### Table of Young's modulus and elastic constant C12 for crystals of space group P4/mmm

The table lists the Young's modulus and elastic constant C12 of 11 crystals of space group P4/mmm, calculated with PBEsol in VASP 6.6.1. The mean atomic mass is not a calculated result but follows from the chemical formula.

```
crystal,Young's modulus (GPa),mean atomic mass (u),C12 (GPa)
TiTa2Ru3,244.07,118.8,174.58
InNi2Au,177.34,107.3,119.18
Zr3Pd5,135.00,100.7,171.62
YPbPS,108.54,89.8,74.84
Ge4TeSe2S,86.89,76.0,63.97
MgHgS2,83.24,72.3,54.10
KLaHf2O6,247.68,63.1,71.24
GaInN2,286.88,53.1,69.90
BaAlS2F,137.97,49.5,48.76
LaMg7,58.56,38.6,8.20
KNaH2,33.04,16.0,10.00
```

Crystals with a higher mean atomic mass tend to have a higher elastic constant C12 as well. Compared with KLaHf2O6, Ge4TeSe2S has a higher mean atomic mass (76.0 u versus 63.1 u) and yet a lower elastic constant C12 (63.97 GPa versus 71.24 GPa).